What you see in the table are the ionisation energy, electron affinity and minimum direct gap of 7 single layers, calculated with HSE06 using the unnamed plane-wave code. One thing to keep in mind is that the structures were relaxed with r2SCAN before these calculations were done.

```
crystal,ionisation energy (eV),electron affinity (eV),minimum direct gap (eV)
Zr2SeS3,6.748,5.1,1.73
Hf2SeS3,6.667,4.9,1.84
YTe2I2,6.107,4.4,1.83
ThTe2I2,5.990,3.8,2.25
ZrTe2I2,5.841,4.1,1.78
Bi2Te3,5.805,4.4,1.71
HfTe2I2,5.766,3.9,1.88
```

If you sort by electron affinity, the ionisation energy tends to climb along with it. It is a tendency, not a strict rule. Not every pair fits. For Bi2Te3 the electron affinity is 4.4 eV and for ThTe2I2 it is 3.8 eV, so Bi2Te3 is ahead there. Its ionisation energy, however, is lower: 5.805 eV for Bi2Te3, 5.990 eV for ThTe2I2. If we split the table, the 4 crystals that contain iodine average 5.926 eV in ionisation energy, and the others average 6.407 eV.